Density and mean nearest-neighbour distance across crystals that contain tin

Below you'll find 18 crystals that contain tin with their density and mean nearest-neighbour distance. These are calculated values. The method was PBE, run in the unnamed code. The mean atomic mass column comes straight from the formula, not from any calculation.

```
crystal     structure  density (g/cm³)  mean atomic mass (u)  mean nearest-neighbour distance (Å)
PtSi2SnC2        Imm2              7.6                  65.7                               2.0089
Sn3Bi2          P-3m1              7.6                 154.8                               3.2193
CrSn2          P6_422              7.4                  96.5                               3.0201
Hf3GeSn2N8         Pm              7.2                  68.4                               2.0068
In3Sn          I4/mmm              6.9                 115.8                               3.3916
GeSn2N4           R3m              6.9                  52.3                               2.0381
SnPbSe2        P4/mmm              6.9                 121.0                               3.0721
Zr3SnO8         I-42m              6.2                  43.4                               2.0502
Sr2ZrSnO6        I4/m              5.7                  48.1                               2.1917
TiSnO4           Cmmm              5.5                  38.4                               1.9993
SiGe3Sn2       Cmc2_1              5.0                  80.6                               2.5101
SiGeSn2         P-4m2              4.8                  84.5                               2.6505
Si2Ge3Sn3        P3m1              4.8                  78.8                               2.5348
Si2Ge5Sn         P3m1              4.6                  67.3                               2.4702
Cs2SnPbI6      P4/mmm              4.4                 135.3                               3.4237
SiSn3Se7S          P1              4.1                  80.8                               2.4249
Si4Ge3Sn        P-43m              4.0                  56.1                               2.4639
Si20Sn3C         P3m1              3.1                  38.7                               2.3070
```

Crystals with a larger mean nearest-neighbour distance mostly have a higher mean atomic mass as well. It is a tendency, not a strict rule. Against this, Si20Sn3C has a larger mean nearest-neighbour distance than Hf3GeSn2N8 (2.3070 Å against 2.0068 Å). Its mean atomic mass, 38.7 u, is lower than that of Hf3GeSn2N8, 68.4 u.